Computed elastic constant C12, maximum zone-centre phonon frequency without LO shift and elastic constant C11 for crystals that contain tungsten

The values in this table come from PBEsol calculations in VASP and cover the elastic constant C12, maximum zone-centre phonon frequency without LO shift and elastic constant C11 of 9 crystals that contain tungsten.

| crystal | structure | C12 (GPa) | max. phonon at Γ, no LO shift (cm⁻¹) | C11 (GPa) |
|---|---|---|---|---|
| W2SiB | P-6m2 | 257.5 | 698.64 | 315.6 |
| Al3W2 | I4/mmm | 165.7 | 356.17 | 190.0 |
| Ti3W5 | R32 | 199.7 | 322.67 | 293.9 |
| V2W3C5 | P-6m2 | 227.6 | 744.96 | 623.4 |
| AlIr2W | P4/mmm | 129.4 | 368.96 | 596.1 |
| BaSrW2O8 | I-4 | 60.5 | 917.91 | 107.3 |
| WS3 | P4/nmm | 54.0 | 536.62 | 95.4 |
| FeW3 | Fm-3m | 226.6 | 207.30 | 411.5 |
| WP | WC type | 145.3 | 405.51 | 394.3 |

The highest maximum zone-centre phonon frequency without LO shift belongs to BaSrW2O8 (917.91 cm⁻¹), the lowest to FeW3 (207.30 cm⁻¹). Across these crystals, knowing the maximum zone-centre phonon frequency without LO shift tells little about the elastic constant C12.